**Calculated band gap and density for crystals that contain silver**

Let's look at 15 crystals that contain silver. We use VASP 6.6.1 with BEEF-vdW to calculate their band gap and density, and the table sums them up. The mean atomic mass in the table doesn't come from the calculations. We get it straight from the formula.

```
crystal     structure  mean atomic mass (u)  band gap (eV)  density (g/cm³)
AlAgO2           R-3m                    42           1.47            6.007
ScAgO2           R-3m                    46           2.16            5.328
AlAgS2          I-42d                    50           2.05            3.747
Y2CuAgO4        P-3m1                    52           1.92            5.201
Al4Co2AgRu     I4/mmm                    54           0.00            6.799
YAgO2        P6_3/mmc                    57           2.51            5.551
MgAg2SiSe4      I-42m                    73           0.73            4.582
AgHgSCl          Pmma                    94           1.44            5.569
Ag4TeSe5         I4/m                    95           0.00            6.822
ZrAlAgTe4         I-4                   105           0.94            4.815
AgPtMo6          Pm-3                   110           0.00           11.399
AgHgSI           Pmma                   117           1.18            6.055
AlAgPbTe4         I-4                   122           0.00            5.535
AgPtMo2          Pmm2                   124           0.00           12.803
AgAuBi8          C222                   198           0.00           10.260
```

When the band gap goes up, the mean atomic mass mostly goes down. Compare AgHgSI with Al4Co2AgRu. With 1.18 eV against 0.00 eV, AgHgSI has the larger band gap, yet its mean atomic mass of 117 u comes out higher than the 54 u we find for Al4Co2AgRu. Another pair that doesn't fit is YAgO2 and AlAgO2. If you put their numbers side by side, the band gap is 2.51 eV for YAgO2 and 1.47 eV for AlAgO2, so YAgO2 has the larger band gap. The mean atomic mass, though, is 57 u for YAgO2 and 42 u for AlAgO2, which makes it higher for YAgO2. If we split the table, the 4 crystals that contain oxygen average 2.02 eV in band gap, while the rest average 0.58 eV.